### Computed values of Young's modulus, longitudinal speed of sound and density for crystals of space group Cmm2 that contain molybdenum

Calculations with PET-OMat-S in UPET 0.3.1 gave the Young's modulus, longitudinal speed of sound and density of 9 crystals of space group Cmm2 that contain molybdenum, which are collected in this table.

| crystal | Young's modulus (GPa) | longitudinal speed of sound (km/s) | density (g/cm³) |
|---|---|---|---|
| TiTaNbMo3 | 133 | 5.074 | 10.2 |
| Ta2NbWMo2 | 173 | 4.760 | 13.5 |
| Nb3W4Mo | 226 | 5.024 | 13.7 |
| Ta2W3Mo | 249 | 4.715 | 16.7 |
| TaNbAlMo3 | 163 | 5.282 | 9.9 |
| NbW2Mo3 | 278 | 5.543 | 12.7 |
| TaW2Mo | 275 | 4.940 | 16.2 |
| TaNbAgMo3 | 104 | 4.646 | 11.0 |
| TaNbNiMo3 | 185 | 5.290 | 10.9 |

The calculated Young's modulus was highest for NbW2Mo3 (278 GPa) and lowest for TaNbAgMo3 (104 GPa). Crystals with a higher density mostly had a higher Young's modulus as well. One counterexample was Nb3W4Mo, whose density of 13.7 g/cm³ was higher than that of NbW2Mo3, at 12.7 g/cm³. Its Young's modulus, 226 GPa, was nevertheless lower than the 278 GPa found for NbW2Mo3. Another exception concerned TaNbAgMo3 and TaNbAlMo3. Although TaNbAgMo3 had the higher density, at 11.0 g/cm³ against 9.9 g/cm³, its Young's modulus was lower, at 104 GPa against 163 GPa for TaNbAlMo3. Similar densities did not mean similar Young's moduli. TaNbAgMo3 and TaNbNiMo3 had densities of 11.0 g/cm³ and 10.9 g/cm³ but Young's moduli of 104 GPa and 185 GPa.

These calculations did not establish that all of the crystals can be made. Some of them have been described only on paper.